Survey of crystals of four elements: net spin moment per atom and volume per atom

Below are 12 crystals of four elements with their net spin moment per atom and volume per atom. Every value comes from a PBEsol calculation in VASP.

<table>
<tr><th>crystal</th><th>net moment per atom (μB)</th><th>volume per atom (Å³)</th></tr>
<tr><td>HfTi2NbO8 (P422)</td><td>0.08</td><td>10.087</td></tr>
<tr><td>ZnCdFe4O8 (F-43m)</td><td>1.16</td><td>10.975</td></tr>
<tr><td>LaFe2PbO6 (R32)</td><td>0.64</td><td>11.157</td></tr>
<tr><td>TaNb2VO8 (Pm)</td><td>0.22</td><td>11.300</td></tr>
<tr><td>ScTa2VO8 (Imm2)</td><td>0.17</td><td>11.375</td></tr>
<tr><td>Ca2MgOsO6 (Fm-3m)</td><td>0.14</td><td>11.610</td></tr>
<tr><td>ZrFe2PbO6 (R3)</td><td>0.00</td><td>11.713</td></tr>
<tr><td>MnFeNi4Pd2 (P4/mmm)</td><td>1.21</td><td>11.932</td></tr>
<tr><td>Co2NiCuPt2 (Pmm2)</td><td>0.83</td><td>12.269</td></tr>
<tr><td>CoCu2Pt2Rh (Pmm2)</td><td>0.51</td><td>12.978</td></tr>
<tr><td>CaCoNiSn2 (I-4m2)</td><td>0.19</td><td>19.715</td></tr>
<tr><td>Mn2CuBiSe4 (Cm)</td><td>0.00</td><td>23.890</td></tr>
</table>

For ZrFe2PbO6 and MnFeNi4Pd2, the volumes per atom almost match at 11.713 Å³ and 11.932 Å³, yet the net spin moments per atom are clearly apart, 0.00 μB against 1.21 μB. Knowing the volume per atom of a crystal here says little about its net spin moment per atom. Among the 4 crystals that contain iron, the mean net spin moment per atom is 0.75 μB. The other crystals give a mean of 0.27 μB.